Here are the minimum direct gap, density, formation energy and mean nearest-neighbour distance I calculated for 9 crystals of space group Pnnm, using PBEsol as implemented in the unnamed code.

```
crystal  minimum direct gap (eV)  density (g/cm³)  formation energy (eV/atom)  mean nearest-neighbour distance (Å)
OsSb2                       0.78            11.29                       -0.02                               2.6238
RuAs2                       0.80             8.40                       -0.42                               2.4338
GaSe                        1.59             4.79                       -0.46                               2.4506
InSe                        1.01             6.31                       -0.47                               2.6442
AlSe                        1.61             3.36                       -0.59                               2.4355
FeS2                        1.26             5.11                       -0.73                               2.1922
Cs2O                        1.25             4.94                       -1.01                               2.7789
MgNb2S4                     0.91             4.55                       -1.36                               2.4665
SrCl2                       5.26             2.70                       -2.52                               2.8690
```

No crystal in the table has a minimum direct gap above that of SrCl2, which is 5.26 eV, or below that of OsSb2, which is 0.78 eV. The minimum direct gap tends to move opposite to the density, in the sense that crystals whose density is higher mostly have a smaller minimum direct gap.

FeS2 and MgNb2S4 go against the trend. With a density of 5.11 g/cm³, FeS2 lies above MgNb2S4 at 4.55 g/cm³, while its minimum direct gap is larger, at 1.26 eV against 0.91 eV. Take AlSe 1.61 eV, GaSe 1.59 eV, InSe 1.01 eV, where one element moves down its group and the rest stay the same. The minimum direct gap goes down at every step.